Calculated effective hole mass and minimum direct gap for crystals that contain germanium

Table lists 9 crystals that contain germanium with effective hole mass and minimum direct gap, calculated with r2SCAN in the unnamed plane-wave code.

```json
[
  {"crystal": "Zn2GeSnAs4", "structure": "I-4", "hole mass (mₑ)": 0.1, "minimum direct gap (eV)": 0.5},
  {"crystal": "Si5Ge3", "structure": "Cm", "hole mass (mₑ)": 0.2, "minimum direct gap (eV)": 1.1},
  {"crystal": "Mg2Ge2Sb3P", "structure": "C2", "hole mass (mₑ)": 0.2, "minimum direct gap (eV)": 0.9},
  {"crystal": "Si7Ge3", "structure": "R3m", "hole mass (mₑ)": 0.2, "minimum direct gap (eV)": 1.5},
  {"crystal": "Li2ZnGeTe2Se2", "structure": "P1", "hole mass (mₑ)": 0.4, "minimum direct gap (eV)": 1.8},
  {"crystal": "MoGeH2O6", "structure": "R-3", "hole mass (mₑ)": 1.0, "minimum direct gap (eV)": 2.1},
  {"crystal": "Zn4SiGe3N8", "structure": "P1", "hole mass (mₑ)": 1.2, "minimum direct gap (eV)": 2.4},
  {"crystal": "SiGe2SnO8", "structure": "Immm", "hole mass (mₑ)": 1.4, "minimum direct gap (eV)": 2.9},
  {"crystal": "SiGeSn2O8", "structure": "P1", "hole mass (mₑ)": 1.5, "minimum direct gap (eV)": 3.3}
]
```

Range of effective hole mass: from 0.1 mₑ for Zn2GeSnAs4 to 1.5 mₑ for SiGeSn2O8. Where the minimum direct gap is larger, the effective hole mass is mostly larger too. 3 crystals contain oxygen. Their mean effective hole mass is 1.3 mₑ, against 0.4 mₑ for the rest.